Calculated values of density of states near the Fermi level and substitution energy: point defects in crystals that contain silver

The table lists the density of states near the Fermi level and substitution energy of 15 point defects in crystals that contain silver, calculated with r2SCAN in VASP 6.6.1.

| crystal | crystal structure | defect | DOS within 0.4 eV of the Fermi level (states/eV per atom) | substitution energy (eV) |
|---|---|---|---|---|
| Ag5Pb2O6 | P-31m | N-doped, cell of 26 atoms | 0.072 | 3.093 |
| Li2AgSn | F-43m | Mg-doped, cell of 32 atoms | 0.243 | -0.059 |
| AgAu7 | Fm-3m | Cu-doped, cell of 32 atoms | 0.268 | 0.070 |
| BaMgAgGe2 | I-4m2 | In-doped, cell of 45 atoms | 0.269 | 0.318 |
| Zn3Ag3Sn2 | Pmm2 | Cd-doped, cell of 32 atoms | 0.271 | -0.571 |
| Al4Ag3 | I4/mmm | Au-doped, cell of 35 atoms | 0.286 | -0.231 |
| CuAg | R-3m | Cd-doped, cell of 32 atoms | 0.287 | -0.397 |
| Ag4SnBi | F-43m | Sb-doped, cell of 24 atoms | 0.325 | 0.168 |
| Al5Ag | C2/m | Zn-doped, cell of 36 atoms | 0.348 | 0.152 |
| ZrAg5Sn2 | Pmm2 | Bi-doped, cell of 32 atoms | 0.399 | 0.479 |
| Ag4TeSe5 | I4/m | S-doped, cell of 30 atoms | 0.459 | 0.078 |
| TiAg | P4/nmm | Hf-doped, cell of 32 atoms | 0.506 | 0.067 |
| YMgAg | P-62m | Sr-doped, cell of 27 atoms | 0.780 | 0.489 |
| AgPt3 | Cu3Au type | Sn-doped, cell of 32 atoms | 0.799 | -1.355 |
| ZrAg | R-3m | Sc-doped, cell of 32 atoms | 0.922 | -0.101 |

In this table there is no clear relation between the substitution energy and the density of states near the Fermi level. Of the crystals listed, Sc-doped ZrAg has the highest density of states near the Fermi level (0.922 states/eV per atom) and N-doped Ag5Pb2O6 the lowest (0.072 states/eV per atom). Defect energies are given for neutral defects, with atoms exchanged with the pure elements.